### Calculated density of states near the Fermi level and volume per atom of crystals that contain tungsten

For 17 crystals that contain tungsten, the density of states near the Fermi level and volume per atom listed here were calculated with rev-vdW-DF2, using Quantum ESPRESSO. Unlike the other columns, the mean atomic mass comes from the formula, not from the calculations.

| crystal | structure | mean atomic mass (u) | DOS within 0.2 eV of the Fermi level (states/eV per atom) | volume per atom (Å³) |
|---|---|---|---|---|
| WSbI | P-6m2 | 144.2 | 0.94 | 24.185 |
| WBiF | P-6m2 | 137.3 | 1.22 | 19.102 |
| NbWTe4 | Cm | 131.2 | 0.54 | 26.033 |
| NbWTe4 | P-6m2 | 131.2 | 0.57 | 26.247 |
| WAsI | P-6m2 | 128.6 | 0.87 | 21.526 |
| WPbTe2S2 | P3m1 | 118.4 | 0.58 | 24.139 |
| ReWTe2S2 | P-6m2 | 114.9 | 0.31 | 21.744 |
| WPI | P-6m2 | 113.9 | 0.65 | 20.409 |
| WAs2 | I4/mmm | 111.2 | 0.71 | 18.397 |
| WTeO | P-6m2 | 109.1 | 0.27 | 17.433 |
| WSeS | P3m1 | 98.3 | 0.38 | 19.253 |
| TiWSe4 | P-6m2 | 91.3 | 0.26 | 21.286 |
| WMoP2Br2 | P-6m2 | 83.6 | 0.99 | 18.664 |
| NbWSe2S2 | P3m1 | 83.1 | 0.48 | 19.902 |
| WS2 | P6_3mc | 82.7 | 0.36 | 17.747 |
| WMoBr2N2 | P-6m2 | 77.9 | 0.87 | 14.933 |
| WGeO4 | P4/mmm | 53.4 | 0.52 | 9.808 |

A higher mean atomic mass is, for the most part, accompanied by a larger volume per atom. An exception appears with WBiF and ReWTe2S2. Although WBiF has the higher mean atomic mass (137.3 u against 114.9 u), its volume per atom of 19.102 Å³ is smaller than the 21.744 Å³ of ReWTe2S2. WAs2 and NbWSe2S2 likewise run against the tendency, since WAs2 combines a higher mean atomic mass (111.2 u versus 83.1 u for NbWSe2S2) with a volume per atom of 18.397 Å³, which is smaller than the 19.902 Å³ found for NbWSe2S2. Between WGeO4 and NbWTe4 (P-6m2) lies the full spread in volume per atom, from 9.808 Å³ to 26.247 Å³.